# Computed formation energy, density of states near the Fermi level and volume per atom of crystals that contain boron

We calculated the formation energy, density of states near the Fermi level and volume per atom of 7 crystals that contain boron. The method was WC, and the program was Quantum ESPRESSO. The results are in the table. The mean atomic mass in the table followed directly from each formula.

| crystal | structure | formation energy (eV/atom) | mean atomic mass (u) | DOS within 0.2 eV of the Fermi level (states/eV per atom) | volume per atom (Å³) |
|---|---|---|---|---|---|
| BAs | rock salt | 0.8354 | 42.87 | 0.4 | 12.089 |
| FeCoB2 | P2_1/m | −0.4042 | 34.10 | 0.5 | 7.650 |
| Sc2Ge2B | I4/mmm | −0.1413 | 49.20 | 0.6 | 18.162 |
| Sc2BC2 | I4/mmm | −0.6490 | 24.95 | 0.4 | 11.560 |
| CoRuB2 | P2_1/m | −0.2775 | 45.41 | 0.5 | 8.613 |
| B2SbN | P-4m2 | 0.5687 | 39.35 | 0.4 | 11.819 |
| BAs | NiAs type | 0.9438 | 42.87 | 0.3 | 12.317 |

Volume per atom and formation energy tended to rise together. A larger volume per atom usually came with a higher formation energy. Compare Sc2Ge2B with BAs (rock salt). The volume per atom of Sc2Ge2B was 18.162 Å³, that of BAs (rock salt) was 12.089 Å³. The formation energy came to −0.1413 eV/atom and 0.8354 eV/atom. So the formation energy of Sc2Ge2B was lower, against the tendency. The largest volume per atom belonged to Sc2Ge2B. It came to 18.162 Å³. The smallest belonged to FeCoB2, at 7.650 Å³.